Below are calculated values of Debye temperature, elastic constant C13, elastic constant C11 and maximum zone-centre phonon frequency without LO shift for 17 crystals that contain indium. The calculations used PET-OMAD-S in UPET.

```
crystal	structure	elastic Debye temperature (K)	C13 (GPa)	C11 (GPa)	max. phonon at Γ, no LO shift (cm⁻¹)
ScInN2	P-3m1	612.4	96.5	363.9	630
InAuPdSb	P3m1	186.5	77.7	115.8	191
GaIn5As6	P31m	236.7	29.7	90.2	237
In4SbAs2P	P-42m	228.6	41.7	74.0	286
Al2In	I4/mmm	188.6	47.5	87.3	257
Al2GaInN4	P-42m	598.4	140.5	252.1	668
InBSbN	P3m1	331.1	42.3	171.7	844
AlIn5P6	P-4m2	308.1	53.5	117.2	407
InTlS2	I4/mcm	167.3	16.1	49.6	329
SrIn2H2	P-3m1	253.7	16.7	90.1	1088
ScAl2InN4	R-3m	767.5	78.3	432.6	713
Ga3InP4	P-4m2	354.9	57.1	133.4	359
InBN2	P-4m2	662.0	146.3	394.7	890
AlIn2As3	P3m1	259.5	32.1	99.2	344
In4BiP3	I-42m	230.6	41.9	74.2	316
InAuO2	P6_3/mmc	273.9	108.4	173.2	646
InBAs2	R3m	291.6	52.1	92.8	604
```

Where the Debye temperature is higher, the elastic constant C11 is mostly higher too. SrIn2H2 has a higher Debye temperature than InAuPdSb, at 253.7 K against 186.5 K. Yet its elastic constant C11 is lower, at 90.1 GPa against 115.8 GPa.

Likewise, AlIn5P6 has a higher Debye temperature than InAuO2, at 308.1 K compared with 273.9 K. Its elastic constant C11 of 117.2 GPa is nevertheless lower than the 173.2 GPa of InAuO2. The Debye temperature ranges from 167.3 K for InTlS2 to 767.5 K for ScAl2InN4.